# Table of band gaps for crystals of four elements

The values of band gaps shown here for 10 crystals of four elements come from r2SCAN calculations carried out in VASP 6.6.1. For the structures, we used geometries relaxed with PBEsol. No calculation is needed for the mean atomic mass, which is fixed by the chemical formula.

| crystal | structure | band gap (eV) | mean atomic mass (u) |
|---|---|---|---|
| Hf2Nb2CrN5 | I4/mmm | 0.000 | 66.48 |
| Ni3Sn2BiSb | Cm | 0.000 | 106.32 |
| LaCuPS | P4/nmm | 0.000 | 66.37 |
| NaCa6LiN2 | P-6m2 | 0.000 | 29.84 |
| La4HfTi3O14 | R-3m | 3.460 | 50.08 |
| Ta3V2WC6 | P-6 | 0.000 | 75.05 |
| KTlPb2I6 | P4/mmm | 1.680 | 141.93 |
| Y2ScAlO6 | P-6m2 | 3.644 | 34.57 |
| GeSnTeSe | P4mm | 0.223 | 99.48 |
| SrCaHf2O6 | P4/mmm | 4.295 | 58.07 |

Of the crystals in the table, 3 contain oxygen. Their mean band gap is 3.800 eV, while that of the others is 0.272 eV. Knowing the band gap of a crystal in this table tells one little about its mean atomic mass.